# Point defects in crystals that contain antimony, calculated maximum shift of a host atom, outward shift of the neighbours and defect formation energy

The maximum shift of a host atom, outward shift of the neighbours and defect formation energy given here for 7 point defects in crystals that contain antimony were calculated, with LDA as the method and CP2K as the code.

```
crystal	crystal structure	defect	max. shift of a host atom (Å)	mean outward shift of neighbours (Å)	defect formation energy (eV)
GeSb2Te4	R3m	Sb vacancy (site 2 of 2), cell of 27 atoms	0.373	-0.041	0.9
Bi3SbTe4SeS	–	Sb-on-Bi antisite (next to 1 Se and 5 Te), sheet, cell of 20 atoms	0.076	-0.047	0.2
Al3SbAs2	Imm2	Sb vacancy, cell of 29 atoms	0.652	-0.279	3.3
FeSbAs	Pmn2_1	Fe vacancy, cell of 23 atoms	0.128	-0.027	1.5
SnBiSbSe4	R3m	Sn-on-Bi antisite, cell of 28 atoms	0.114	-0.011	0.0
Sb2Te3	R-3m	Te vacancy (6-fold site), cell of 34 atoms	0.134	-0.095	1.5
BiSb3Te6	R3m	Te vacancy (site 2 of 6), cell of 29 atoms	0.097	-0.080	1.5
```

In most cases, the crystal with the higher defect formation energy has the smaller outward shift of the neighbours. Compare the Fe vacancy in FeSbAs and the Sb-on-Bi antisite in Bi3SbTe4SeS: the Fe vacancy in FeSbAs has a higher defect formation energy, 1.5 eV against 0.2 eV, and still its outward shift of the neighbours of -0.027 Å is larger than the -0.047 Å of the Sb-on-Bi antisite in Bi3SbTe4SeS. The highest defect formation energy belongs to the Sb vacancy in Al3SbAs2, at 3.3 eV. The lowest belongs to the Sn-on-Bi antisite in SnBiSbSe4, at 0.0 eV. Splitting the table helps here: 3 crystals contain bismuth, with a mean defect formation energy of 0.6 eV, while the other crystals average 1.8 eV. All defects here are neutral. Their energies refer to atoms exchanged with the pure elements.